### Computed values of mean nearest-neighbour distance, minimum direct gap and formation energy for crystals of space group Pm that contain tin

Calculations with PBEsol in VASP yield the mean nearest-neighbour distance, minimum direct gap and formation energy of 10 crystals of space group Pm that contain tin, which the table collects.

| crystal | mean nearest-neighbour distance (Å) | minimum direct gap (eV) | formation energy (eV/atom) |
|---|---|---|---|
| Ge3SnTe4 | 2.861 | 0.214 | -0.13 |
| Si2Sn | 2.436 | 0.164 | 0.13 |
| Si7Ge8Sn | 2.404 | 0.232 | 0.04 |
| ZrSnPb2O6 | 2.101 | 2.582 | -2.03 |
| Ca2ZrSnO6 | 2.091 | 3.043 | -2.76 |
| Ti2SnPb3O9 | 2.032 | 2.182 | -2.10 |
| ZnSnO2 | 2.008 | 1.289 | -1.21 |
| Si2SnPbO8 | 1.877 | 0.808 | -1.91 |
| SiGe2Sn3N8 | 1.867 | 1.040 | -0.12 |
| Si5SnN8 | 1.753 | 3.104 | -0.93 |

In most cases, where the minimum direct gap is larger, the formation energy is lower. Compare Si5SnN8 and Ti2SnPb3O9: the first has the larger minimum direct gap, 3.104 eV against 2.182 eV, but its formation energy is higher, -0.93 eV/atom against -2.10 eV/atom. A mean formation energy of -2.00 eV/atom is found for the 5 crystals that contain oxygen, compared with -0.20 eV/atom for the rest.

Whether every one of these crystals can actually be made is not settled by such calculations. Some are known only on paper.